Calculated elastic constant C33, mean nearest-neighbour distance and bulk modulus of crystals of space group P-6m2

We start with 15 crystals of space group P-6m2. Their elastic constant C33, mean nearest-neighbour distance and bulk modulus were calculated with SevenNet-0 in SevenNet, and the table shows the results. A word of caution: calculations like these say nothing about whether every crystal here can be made, and some of them are known only on paper.

| crystal | C33 (GPa) | mean nearest-neighbour distance (Å) | bulk modulus (GPa) |
|---|---|---|---|
| TaPt6Mo | 318 | 2.780 | 240.0 |
| Al5CuAg | 148 | 2.708 | 88.2 |
| YFeNiPt3 | 290 | 2.664 | 148.6 |
| AlCo2Ag | 174 | 2.566 | 117.2 |
| CoNiRu2 | 405 | 2.531 | 233.5 |
| Co3Ni5Ru2 | 338 | 2.492 | 224.0 |
| Zr4ZnGeC2 | 149 | 2.470 | 116.9 |
| Mn3Al3Co2 | 213 | 2.393 | 104.4 |
| Ti4TeO3 | 245 | 2.268 | 163.0 |
| Ta2W3C5 | 664 | 2.223 | 335.4 |
| TiNbN2 | 693 | 2.182 | 319.9 |
| WMo3N4 | 758 | 2.174 | 363.2 |
| KMg4AsO3 | 46 | 2.168 | 47.1 |
| TaVN2 | 778 | 2.161 | 365.3 |
| VCr2N3 | 844 | 2.050 | 358.2 |

If you sort the table by bulk modulus, you will find that a higher bulk modulus generally means a higher elastic constant C33. One exception is worth pointing out: TaPt6Mo has a higher bulk modulus than CoNiRu2 (240.0 GPa against 233.5 GPa), but its elastic constant C33 is lower, 318 GPa compared with 405 GPa. Averaged over the 4 crystals that contain nitrogen, the bulk modulus is 351.6 GPa. For the remaining crystals the average is 165.3 GPa. The bulk modulus is highest for TaVN2 (365.3 GPa) and lowest for KMg4AsO3 (47.1 GPa).